Each row gives net spin moment per atom and formation energy for one of 8 crystals of space group Ibam. The numbers were calculated with PBE+U, using VASP 6.6.1.

```
crystal,net moment per atom (μB),formation energy (eV/atom)
Eu2CrC4,1.53,0.113
Eu2FeC4,1.82,0.081
Eu2Cu3P4,1.54,-0.653
Eu2Cu2RuP4,0.00,-0.733
Gd2Co3Si5,1.46,-0.737
Gd2Rh3Si5,0.00,-0.954
Gd2Ir3Si5,0.00,-0.958
GdTi2F11,0.50,-3.854
```

Of all entries, Eu2CrC4 has the highest formation energy, 0.113 eV/atom. GdTi2F11 has the lowest one, -3.854 eV/atom. Where the net spin moment per atom is larger, the formation energy is usually higher too. GdTi2F11 and Eu2Cu2RuP4 go against this tendency. GdTi2F11 has the larger net spin moment per atom (0.50 μB against 0.00 μB), but its formation energy is lower (-3.854 eV/atom against -0.733 eV/atom). Among the entries, 4 contain gadolinium. Their formation energy averages -1.626 eV/atom, while the other crystals average -0.298 eV/atom.